### Data for point defects in crystals that contain platinum: change in volume per atom and substitution energy

I used UPET 0.3.1 with PET-OMat-S to calculate the change in volume per atom and substitution energy of 7 point defects in crystals that contain platinum. The table collects the results.

| crystal | crystal structure | defect | change in volume (%) | substitution energy (eV) |
|---|---|---|---|---|
| LaPt5 | P6/mmm | Sr-doped, cell of 36 atoms | 0.11 | 1.37 |
| Zn2AuPtGe2 | R3m | Ga-doped, cell of 24 atoms | −0.15 | −0.29 |
| PdPtSiGe | Pm | Au-doped, cell of 32 atoms | 0.87 | 1.47 |
| Pt2Si | I4/mmm | Ge-doped, cell of 24 atoms | 1.05 | 1.00 |
| MnPtSb | half-Heusler | Pb-doped, cell of 24 atoms | 0.44 | 0.87 |
| PtMo3 | Pm-3n | W-doped, cell of 32 atoms | 0.09 | 0.18 |
| FeNi6Pt | Fm-3m | Cu-doped, cell of 32 atoms | −0.10 | 0.08 |

The change in volume per atom of Ge-doped Pt2Si, 1.05 %, is the largest in the table, and that of Ga-doped Zn2AuPtGe2, −0.15 %, is the smallest. As a rule, the change in volume per atom and the substitution energy rise together in this table, though not in every case. One deviation concerns Ge-doped Pt2Si and Sr-doped LaPt5: with 1.05 % against 0.11 %, Ge-doped Pt2Si has the larger change in volume per atom, yet its substitution energy, 1.00 eV, is lower than the 1.37 eV of Sr-doped LaPt5. The defects carry no charge, and each energy assumes that atoms are exchanged with the pure elements.